# Calculated density of states near the Fermi level, distance to the site's neighbours and change in volume per atom of point defects in crystals that contain niobium

The table lists density of states near the Fermi level, distance to the site's neighbours and change in volume per atom for 15 point defects in crystals that contain niobium, calculated with PBEsol in VASP.

\begin{tabular}{lrrrrr}
\hline
crystal & crystal structure & defect & DOS within 0.4 eV of the Fermi level (states/eV per atom) & mean distance to neighbours (Å) & change in volume (\%) \\
\hline
Nb6AlGa & Pm-3 & Pb-doped, cell of 32 atoms & 1.21 & 2.96 & 1.495 \\
NbRh & P4/mmm & Zr-doped, cell of 32 atoms & 0.85 & 2.84 & 0.736 \\
NbMo2 & CdI2 type & 16.7\% Sn, +2.4\% biaxial strain in the (0001) plane & 0.66 & 2.83 & 0.753 \\
TiTa2Nb3C6 & Pm & 16.7\% Cl & 0.43 & 2.54 & 8.893 \\
NbW2CN2 & Amm2 & 25\% O & 0.40 & 2.24 & 1.159 \\
TaNbN & Cm & 11.1\% Sn & 0.39 & 2.38 & 1.300 \\
Nb2AsC & P6\_3/mmc & 12.5\% N & 0.37 & 2.20 & -0.223 \\
KNb4O5F & P4/mmm & 10\% B & 0.35 & 2.12 & 1.777 \\
NbMo3N4 & P-6m2 & Zr-doped, cell of 32 atoms & 0.34 & 2.24 & 0.786 \\
Nb3B2 & P4/mbm & Ta-doped, cell of 30 atoms & 0.32 & 2.45 & -0.028 \\
Hf2Nb2CN3 & Pm & 16.7\% O, −0.75\% biaxial strain in the (001) plane & 0.28 & 2.32 & 0.286 \\
HfNbC2 & P4/mmm & Zr-doped, cell of 32 atoms & 0.28 & 2.28 & 0.265 \\
Zr3NbC4 & R-3m & Ta-doped, cell of 32 atoms & 0.26 & 2.26 & -1.037 \\
NbMo2CN2 & P-6m2 & B-doped, cell of 24 atoms & 0.21 & 2.20 & 0.581 \\
NbSiC2 & P3m1 & 5.56\% N & 0.20 & 2.01 & -0.290 \\
\hline
\end{tabular}

Crystals with a larger change in volume per atom tend to have a higher density of states near the Fermi level as well. Compare KNb4O5F with 10% B with Zr-doped NbRh: the change in volume per atom of KNb4O5F with 10% B is larger at 1.777 % (against 0.736 %), but its density of states near the Fermi level of 0.35 states/eV per atom is lower than the 0.85 states/eV per atom of Zr-doped NbRh. The change in volume per atom is largest for TiTa2Nb3C6 with 16.7% Cl, at 8.893 %, and smallest for Ta-doped Zr3NbC4, at −1.037 %.